# Crystals of space group Cm that contain nitrogen: minimum optical phonon frequency and shear modulus

Calculations with PET-MAD-S 1.6+D3(BJ) in UPET provide the minimum optical phonon frequency and shear modulus of the 10 crystals of space group Cm that contain nitrogen gathered in the table below.

| crystal | min. optical phonon at Γ (cm⁻¹) | shear modulus (GPa) |
|---|---|---|
| Y3Sc2GaN6 | 122 | 109.91 |
| Al2Ga2InN5 | 118 | 105.39 |
| Al3GaIn2N6 | 95 | 96.29 |
| YGa4InN6 | 118 | 75.36 |
| AlGa3P2N2 | 112 | 71.54 |
| ScAlInN3 | 40 | 67.40 |
| AlB5PN5 | 39 | 55.97 |
| GaB5PN5 | 29 | 55.37 |
| InB5PN5 | 35 | 49.06 |
| Ga3In3Sb2N4 | 55 | 28.50 |

The highest minimum optical phonon frequency in the table belongs to Y3Sc2GaN6 and the lowest to GaB5PN5, the two values being 122 cm⁻¹ and 29 cm⁻¹. A tendency can be seen between the two properties, in that a higher minimum optical phonon frequency usually comes with a higher shear modulus. The tendency does not hold everywhere. Compared with AlB5PN5, Ga3In3Sb2N4 has the higher minimum optical phonon frequency (55 cm⁻¹ against 39 cm⁻¹) but a shear modulus that is lower, 28.50 GPa against 55.97 GPa. The 3 crystals that contain boron have a mean minimum optical phonon frequency of 34 cm⁻¹, whereas the others average 94 cm⁻¹.